This table collects calculated shear modulus, bulk modulus, volume per atom and minimum optical phonon frequency for 9 crystals that contain osmium. The calculations used MACE-MPA-0 and were carried out in MACE.

```
crystal     structure  shear modulus (GPa)  bulk modulus (GPa)  volume per atom (Å³)  min. optical phonon at Γ (cm⁻¹)
Sr2TiOsS6        I4/m                 27.3               77.72                20.964                           -155.8
RbOs2S6         Fd-3m                 25.2               62.18                23.521                           -103.7
CaOsS3           Pnma                 31.8               74.37                18.546                            -48.1
YOs4P12          Im-3                105.7              196.52                15.549                             32.2
OsMoTe2Se2       P2/m                 41.2               92.20                21.923                             54.4
CoNiOsSi6        Imm2                 31.1              170.35                13.991                             76.4
ZnOsO4           P2/c                 43.2              117.23                11.301                             94.6
Li2VOsO6           R3                 67.8              127.25                10.003                            128.2
Ca2OsH6         Fm-3m                 41.1               60.53                10.643                            141.0
```

As a rule, the volume per atom falls as the minimum optical phonon frequency rises, although individual crystals deviate. The tendency does not hold for OsMoTe2Se2 and CaOsS3. Although OsMoTe2Se2 has a higher minimum optical phonon frequency (54.4 cm⁻¹ against -48.1 cm⁻¹), its volume per atom is larger (21.923 Å³ against 18.546 Å³). Imaginary phonon frequencies are listed as negative numbers in this table. Any such entry means the structure is not stable in its current form.